Computed density of states near the Fermi level and volume per atom for crystals of two elements

Below are the density of states near the Fermi level and volume per atom of 13 crystals of two elements. All values come from calculations with r2SCAN in the unnamed code.

| crystal | structure | DOS within 0.2 eV of the Fermi level (states/eV per atom) | volume per atom (Å³) |
|---|---|---|---|
| RuSi | Pnma | 0.647 | 13.43 |
| Ti2W | Cmcm | 1.170 | 16.47 |
| SiGe | C2/c | 0.086 | 19.61 |
| TiGe | P6_3/mmc | 0.271 | 21.38 |
| Al3Ir2 | P-3m1 | 0.502 | 15.49 |
| In2Au3 | P-3m1 | 0.262 | 21.21 |
| Ru3As | Pm-3n | 1.615 | 14.17 |
| TiZn3 | Fm-3m | 0.446 | 14.38 |
| Rh5Mo | P-62m | 1.088 | 13.92 |
| LuGa3 | Cu3Au type | 0.359 | 18.06 |
| LiIn | CsCl type | 0.282 | 19.22 |
| TiAl2 | Cmcm | 0.664 | 15.97 |
| InMo3 | P4/mmm | 0.597 | 17.01 |

The volume per atom ranges from 13.43 Å³ for RuSi to 21.38 Å³ for TiGe. The volume per atom and the density of states near the Fermi level tend to move in opposite directions: crystals with a larger volume per atom mostly show a lower density of states near the Fermi level.

An exception is Ti2W against RuSi: Ti2W has the larger volume per atom of the two (16.47 Å³ against 13.43 Å³), yet its density of states near the Fermi level of 1.170 states/eV per atom is higher than that of RuSi (0.647 states/eV per atom). Likewise, TiGe has a larger volume per atom than SiGe (21.38 Å³ and 19.61 Å³, respectively), but the density of states near the Fermi level of TiGe is higher, at 0.271 states/eV per atom against 0.086 states/eV per atom. On average, the volume per atom is 19.15 Å³ for the 3 crystals that contain indium and 16.29 Å³ for the rest. With a volume per atom of 14.17 Å³ for Ru3As and 14.38 Å³ for TiZn3, the two are almost alike in this respect, while their densities of states near the Fermi level of 1.615 states/eV per atom and 0.446 states/eV per atom differ clearly.